### Net spin moments per atom for a set of crystals of space group P-6m2

Here we list net spin moments per atom for 7 crystals of space group P-6m2. The calculations used PBEsol and were run in FLEUR. The structures used here come from an earlier relaxation with PBE. Unlike the other values, the mean atomic mass does not come from the calculations. It is fixed by the formula.

```
crystal     net moment per atom (μB)  mean atomic mass (u)
Mn2BiI                         0.000                 111.4
Mn2CdTe3                       0.000                 100.8
CoRhRu2                        0.256                  91.0
Co2PdRuGe2                     0.360                  78.4
Co2NiPd                        1.155                  70.7
Co3Ir                          1.322                  92.3
Mn2SbAs                        1.476                  76.6
```

A similar mean atomic mass does not mean a similar net spin moment per atom. CoRhRu2 and Co3Ir have 91.0 u and 92.3 u, but 0.256 μB and 1.322 μB. Crystals with a higher mean atomic mass mostly have a smaller net spin moment per atom. There are exceptions. Compare Co3Ir and Co2PdRuGe2. Co3Ir has the higher mean atomic mass, 92.3 u against 78.4 u. But its net spin moment per atom is larger, 1.322 μB against 0.360 μB.